The table lists the elastic constant C44 and lattice parameter a of 11 crystals with the Heusler structure, all calculated with PET-OMAD-S in UPET 0.3.1.

```
crystal  C44 (GPa)  a (Å)
Ga2IrRu      97.60  5.999
Ga2CoRu      97.51  5.839
Ga2RhRu      97.38  5.970
MgZnCu2      71.32  5.990
LiTa2Mo      70.88  6.310
TiAlPd2      68.14  6.178
TiInAg2      67.36  6.542
LiAg2Si      62.77  6.167
LiPd2Pb      37.50  6.388
YCu2Pb       35.18  6.656
TiTaNb2      16.86  6.509
```

Crystals with a higher elastic constant C44 tend to have a smaller lattice parameter a. One exception is Ga2IrRu, which has a higher elastic constant C44 than Ga2RhRu (97.60 GPa against 97.38 GPa) but a larger lattice parameter a (5.999 Å against 5.970 Å). The same departure appears when LiTa2Mo is set against LiAg2Si, since LiTa2Mo has the higher elastic constant C44 of the two (70.88 GPa versus 62.77 GPa) while its lattice parameter a is larger, at 6.310 Å as opposed to 6.167 Å. The lattice parameter a rises step by step along Ga2CoRu 5.839 Å, Ga2RhRu 5.970 Å, Ga2IrRu 5.999 Å, where one element is replaced by the next one down its group. A mean lattice parameter a of 5.936 Å belongs to the 3 crystals that contain gallium, and one of 6.343 Å to all the others.